### Elastic constant C44, volume per atom and density across crystals that contain ruthenium

Below you'll find 10 crystals that contain ruthenium with their elastic constant C44, volume per atom and density. These are calculated values. The method was MACE-MPA-0, run in MACE.

```
crystal           structure  C44 (GPa)  volume per atom (Å³)  density (g/cm³)
TiAlNiRu               P4mm         83                  13.5            7.201
Ta2NbRu3             P4/mmm         40                  16.2           12.989
Ta3Ru3SiGe2             P-6         95                  15.4           12.186
TiNb2Ru3              P-3m1         19                  15.6            9.541
NiAg2Ru                 R3m         31                  15.1           10.295
Al2NiCuRu2             P4mm        112                  12.9            8.109
Fe2CoRu              P4/mmm        133                  12.3            9.149
Al2Ru          antifluorite         45                  16.9            5.079
Pt2Ru3                P-3m1          8                  16.7           13.772
Ta2AlRuPb4O12        I4/mmm         69                  13.0            9.633
```

Fe2CoRu has the highest elastic constant C44 in the table, at 133 GPa. Pt2Ru3 has the lowest, at 8 GPa. Crystals with a larger volume per atom mostly have a lower elastic constant C44. It is a tendency, not a strict rule. Al2Ru is one case that doesn't fit. Its volume per atom of 16.9 Å³ is larger than the 15.6 Å³ of TiNb2Ru3. Its elastic constant C44 of 45 GPa is higher than the 19 GPa of TiNb2Ru3.